**Calculated values of electron affinity and band gap, films with (0001) faces that contain germanium**

The table lists the electron affinity and band gap of 10 films with (0001) faces that contain germanium, calculated with r2SCAN in VASP 6.6.1. Before the present calculations, each structure was relaxed with PBE.

| crystal | crystal structure | film | electron affinity (eV) | band gap (eV) |
|---|---|---|---|---|
| GeO2(0001) | P3_121 | 5.8 Å | 6.1 | 2.5 |
| GeSn(0001) | R-3m | 7.2 Å, H-capped | 4.5 | 0.2 |
| Ge15P2N18(0001) | – | 8 Å, P at the surface | 4.7 | 1.3 |
| Ge3Br(0001) | – | 10 Å, H-capped, Br at the surface | 5.4 | 0.2 |
| Ge15Sb2N18(0001) | – | 8 Å, Sb at the surface | 4.5 | 0.9 |
| SiGe(0001) | R-3m | 6.5 Å, H-capped | 3.3 | 1.6 |
| Ge3N4(0001) | P6_3/m | 4.7 Å | 5.7 | 0.6 |
| Ge4Br(0001) | – | 13 Å, H-capped, Br at the surface | 5.4 | 0.2 |
| Ge(0001) | P6_3/mmc | 13.3 Å, H-capped | 4.1 | 0.4 |
| Ge3Cl(0001) | – | 10 Å, H-capped, Cl at the surface | 5.9 | 0.2 |

No consistent trend links the electron affinity to the band gap across these crystals.